Crystals of three elements: Debye temperature, elastic constant C12 and formation energy

Below are Debye temperature, elastic constant C12 and formation energy for 6 crystals of three elements, as obtained from calculations with SevenNet-0 in SevenNet 0.13.0.

| crystal | elastic Debye temperature (K) | C12 (GPa) | formation energy (eV/atom) |
|---|---|---|---|
| GaSbO4 (P3_121) | 227 | 16 | −1.435 |
| AlCuPt (P3m1) | 229 | 147 | −0.427 |
| HfNbN2 (P-3m1) | 457 | 240 | −1.400 |
| SnSiO4 (I4_1/amd) | 613 | 63 | −2.118 |
| ZrSiO4 (I4_1/amd) | 666 | 65 | −3.119 |
| Mg3ZnO4 (Pm-3m) | 675 | 106 | −2.386 |

Of all entries, Mg3ZnO4 shows the highest Debye temperature (675 K) and GaSbO4 the lowest (227 K). A higher formation energy mostly goes with a lower Debye temperature in this table. Compared with GaSbO4, AlCuPt has a higher formation energy (−0.427 eV/atom against −1.435 eV/atom) but a higher Debye temperature (229 K against 227 K), contrary to the tendency.